For 7 crystals that contain selenium, the Fermi velocity and volume per atom were calculated with PBE in SIESTA. The values are given below.

| crystal | structure | mean Fermi velocity (×10⁵ m/s) | volume per atom (Å³) |
|---|---|---|---|
| MoSeO2 | P4/mmm | 4.62 | 18.36 |
| ZnCuSe2 | R3m | 3.98 | 23.05 |
| AlSnAsSe | P4/mmm | 9.75 | 23.52 |
| HfSe2 | fluorite | 4.57 | 23.78 |
| CrSe | wurtzite | 2.91 | 24.94 |
| Hg2TeSe | R-3m | 5.49 | 26.45 |
| WSe3 | ReO3 type | 5.58 | 30.75 |

No tendency linking the Fermi velocity to the volume per atom can be made out from these values. A clear difference in the Fermi velocity (9.75 ×10⁵ m/s against 4.57 ×10⁵ m/s) is found between AlSnAsSe and HfSe2, despite almost equal volumes per atom (23.52 Å³ against 23.78 Å³).